# Table of minimum direct gaps for crystals that contain scandium

Using FLEUR, the minimum direct gaps of 18 crystals that contain scandium were calculated with LDA (VWN). The results are tabulated below. The geometries used here were obtained from an earlier relaxation with PBEsol. No calculation is involved in the mean atomic mass, which is fixed by the formula.

```
crystal       structure  mean atomic mass (u)  minimum direct gap (eV)
ScPtSb     half-Heusler                   121                    0.781
ScBiO3              R3c                    60                    3.157
Sc2BiBrO4        P4/mmm                    55                    2.352
Sc2ZrPbO6        P4/mmm                    48                    1.134
ScTaO4            P-4m2                    48                    2.900
ScInN2             Cmmm                    47                    1.168
ScInN2            I-42d                    47                    2.334
YSc2InN4         P4/mmm                    44                    0.190
BaSc2ZrO6        P4/mmm                    41                    1.335
ScGa2InO6            R3                    40                    2.957
Y2ScAlN4           C2/m                    38                    1.115
Sc3InN4            C2/m                    38                    1.375
CuScO2         P6_3/mmc                    35                    2.339
YScAlN3            Imm2                    34                    1.004
ScAlCu2O4         P-3m1                    33                    2.177
Sc3GaN4            Pmmm                    33                    0.367
ScGaO3              R3c                    33                    3.930
ScAl2GaN4         P-42m                    28                    3.392
```

The largest minimum direct gap in the table is found for ScGaO3 (3.930 eV), the smallest for YSc2InN4 (0.190 eV). No clear relation between the mean atomic mass and the minimum direct gap is seen in this table. The 3 crystals that contain yttrium have a mean minimum direct gap of 0.770 eV, against 2.113 eV for the remaining crystals.

It is not shown by these calculations whether all of the crystals can be made. Some are known only on paper.